Point defects in crystals that contain aluminium: density of states near the Fermi level and change in volume per atom

Below are the density of states near the Fermi level and change in volume per atom of 8 point defects in crystals that contain aluminium. All values come from calculations with PBEsol in the unnamed plane-wave code.

\begin{tabular}{lrrrr}
\hline
crystal & crystal structure & defect & DOS within 0.4 eV of the Fermi level (states/eV per atom) & change in volume (\%) \\
\hline
Al2Cu & I4/mcm & 12.5\% Nb & 0.39 & 3.9 \\
MnAl12 & Im-3 & In-doped, cell of 26 atoms & 0.32 & 1.9 \\
Zr3Al4C6 & R-3m & 4.17\% P & 0.15 & 1.7 \\
Ti2Al3Co & Pmm2 & 16.7\% Ga & 0.80 & -0.7 \\
Al3CoNi2 & P-3m1 & 16.7\% Au & 0.57 & 3.9 \\
AlAs & NiAs type & Sn-doped, cell of 36 atoms & 0.22 & 1.9 \\
Al & I4/mmm & 3.12\% Ir & 0.40 & -1.9 \\
Al4CuPt3 & R3 & Co-doped, cell of 32 atoms & 0.16 & -0.7 \\
\hline
\end{tabular}

In this table, the change in volume per atom and the density of states near the Fermi level show no clear relation.